Values: band gap on the k-point mesh and maximum atomic spin moment of 10 crystals that contain chromium, obtained from r2SCAN calculations run in VASP 6.6.1. Before these calculations, the structures were relaxed using PBE+U. Zero stands for any gap under 0.1 eV. The column of mean atomic mass is taken from the formula alone.

```
crystal     structure  gap on the k-point mesh (eV)  mean atomic mass (u)  max. spin moment of an atom (μB)
LiCrF4           C2/c                          2.98                 22.49                              2.88
Cr2Al4O9         Pbam                          1.83                 23.73                              2.97
NaCrFeO4       P4_322                          0.00                 27.83                              3.97
Cr2Ge2O7         C2/m                          2.32                 32.84                              2.87
Li2Cr3OsO8        R3m                          0.97                 34.86                              2.89
SrCr2Ge2O8        P-3                          1.50                 35.76                              2.78
CrCd2O4          Pbam                          0.00                 48.69                              2.14
RbCrAgO3         Pnma                          0.59                 48.89                              1.99
Cr2Ag4O5         Fddd                          0.00                 55.95                              2.76
MgCrTl2F7        Ima2                          2.68                 56.19                              2.87
```

- The largest maximum atomic spin moment belongs to NaCrFeO4 (3.97 μB), the smallest to RbCrAgO3 (1.99 μB).
- Broadly, mean atomic mass and maximum atomic spin moment run opposite, so a higher mean atomic mass usually means a smaller maximum atomic spin moment.
- Compare MgCrTl2F7 and CrCd2O4: the mean atomic mass is 56.19 u against 48.69 u, so higher for MgCrTl2F7, but the maximum atomic spin moment of MgCrTl2F7, 2.87 μB, is larger than the 2.14 μB of CrCd2O4.

Some of these crystals exist only on paper, and calculations like these do not show which of them can be made.